This section records the Young's modulus and longitudinal speed of sound calculated for 11 crystals of space group R-3m. All values came from PET-OMAD-S calculations carried out in UPET 0.3.1.

| crystal | Young's modulus (GPa) | longitudinal speed of sound (km/s) |
|---|---|---|
| TiMo2B6 | 426 | 8.6 |
| ScAl2InN4 | 346 | 8.5 |
| Mg2HfB6 | 365 | 8.4 |
| Nb5CN4 | 363 | 7.6 |
| LuHf2B6 | 480 | 6.9 |
| TaNbCN | 389 | 6.6 |
| Zr3Hf4N7 | 368 | 6.3 |
| NaScS2 | 86 | 6.0 |
| CdGeN2 | 193 | 5.9 |
| Sb4C3 | 84 | 3.9 |
| Na4TlBrCl4 | 32 | 3.4 |

On the whole, where the Young's modulus was higher, the longitudinal speed of sound was higher too. Compared with ScAl2InN4, TaNbCN had a higher Young's modulus, 389 GPa against 346 GPa, and yet a lower longitudinal speed of sound, 6.6 km/s against 8.5 km/s, contrary to the tendency. LuHf2B6 and Mg2HfB6 formed another exception. Even though LuHf2B6 showed a higher Young's modulus than Mg2HfB6 (480 GPa and 365 GPa), the longitudinal speed of sound calculated for LuHf2B6, 6.9 km/s, was lower than the 8.4 km/s calculated for Mg2HfB6. The crystals Mg2HfB6 and Zr3Hf4N7 had nearly the same Young's modulus (365 GPa and 368 GPa) but clearly different values of longitudinal speed of sound (8.4 km/s and 6.3 km/s). The Young's modulus ranged from 32 GPa for Na4TlBrCl4 to 480 GPa for LuHf2B6. For the 3 crystals in the table that contain boron, the Young's modulus averaged 424 GPa. The remaining crystals averaged 233 GPa.